## Table of Young's modulus, formation energy and Poisson's ratio for crystals of space group Amm2

The following table covers 9 crystals of space group Amm2 and gives their Young's modulus, formation energy and Poisson's ratio as calculated with PBEsol in VASP.

| crystal | Young's modulus (GPa) | formation energy (eV/atom) | Poisson's ratio |
|---|---|---|---|
| NiPt5Si3 | 132 | -0.651 | 0.4050 |
| ZnCdHg2S4 | 53 | -0.424 | 0.3629 |
| In2IBr | 25 | -0.647 | 0.2959 |
| GaIn3Sb4 | 55 | -0.071 | 0.2913 |
| K4Ag2BiAs | 25 | -0.334 | 0.2897 |
| Sr2HfTiO6 | 215 | -3.366 | 0.2653 |
| TiSi3C4 | 287 | -0.127 | 0.2638 |
| Cs2PdBr3Cl | 15 | -1.368 | 0.2516 |
| GaB3Sb4 | 141 | 0.392 | 0.2242 |

GaB3Sb4 tops the table in formation energy with 0.392 eV/atom. Sr2HfTiO6 sits at the bottom with -3.366 eV/atom. The table shows no clear relation between the formation energy and the Young's modulus.

Some of these crystals exist only on paper, and calculations of this kind do not show whether all of them can be made.